## Crystals of space group Pm-3m that contain silicon compared by bulk modulus, mean nearest-neighbour distance and linear thermal expansion coefficient at 300 K

For 12 crystals of space group Pm-3m that contain silicon, the bulk modulus, mean nearest-neighbour distance and linear thermal expansion coefficient at 300 K were calculated in VASP 6.6.1 at the PBEsol level and are listed below.

| crystal | bulk modulus (GPa) | mean nearest-neighbour distance (Å) | linear thermal expansion at 300 K (×10⁻⁶/K) |
|---|---|---|---|
| Mg8SiPb3 | 43 | 2.8448 | 18 |
| Mg8SiSn3 | 46 | 2.8288 | 16 |
| Mg8Si3Pb | 52 | 2.7769 | 15 |
| Mg8Si3Sn | 53 | 2.7709 | 15 |
| Mg8SiGe3 | 54 | 2.7460 | 15 |
| Mg8Si3Ge | 56 | 2.7404 | 14 |
| NiPt3Si8 | 155 | 2.4008 | 9 |
| Ni3PtSi8 | 156 | 2.3614 | 10 |
| CoNi3Si8 | 166 | 2.3079 | 9 |
| Ni3IrSi8 | 175 | 2.3498 | 8 |
| NiIr3Si8 | 189 | 2.3689 | 7 |
| Co3NiSi8 | 190 | 2.3008 | 8 |

At the top of the bulk modulus range sits Co3NiSi8 with 190 GPa. At the bottom is Mg8SiPb3 with 43 GPa. Linear thermal expansion coefficient at 300 K and bulk modulus tend to move in opposite directions here, with some exceptions.

Against the tendency, Ni3PtSi8 shows a larger linear thermal expansion coefficient at 300 K than NiPt3Si8 (10 ×10⁻⁶/K vs. 9 ×10⁻⁶/K), while its bulk modulus is higher (156 GPa vs. 155 GPa). Bulk modulus decreases at every step of the series Mg8SiGe3 54 GPa, Mg8SiSn3 46 GPa, Mg8SiPb3 43 GPa, where a single element moves down its group.